## Crystals of space group Pm and their formation energy and density

This table collects calculated formation energy and density for 12 crystals of space group Pm, obtained with PBEsol as implemented in Quantum ESPRESSO.

| crystal | formation energy (eV/atom) | density (g/cm³) |
|---|---|---|
| Zr4Nb2CN5 | −1.59 | 7.637 |
| Sc3BN4 | −1.40 | 3.506 |
| Y2GaBN4 | −1.08 | 5.570 |
| TaNb3PN3 | −1.08 | 9.315 |
| Ti4NbRuC3N3 | −1.02 | 6.496 |
| HfTi7Si7Ge | −0.83 | 5.441 |
| NiPt3Si3Ge | −0.63 | 11.490 |
| Ti2Ni2Si3Ge | −0.49 | 5.661 |
| ScHfCu2 | −0.19 | 8.792 |
| TiW2MoGe8 | −0.18 | 9.630 |
| HfGeSn4N8 | −0.13 | 6.292 |
| GaIn5Sb3AsP2 | −0.10 | 5.406 |

The formation energy ranges from −1.59 eV/atom for Zr4Nb2CN5 to −0.10 eV/atom for GaIn5Sb3AsP2. No clear connection between formation energy and density appears in these data. The 3 crystals that contain niobium have a mean formation energy of −1.23 eV/atom, while the others average −0.56 eV/atom.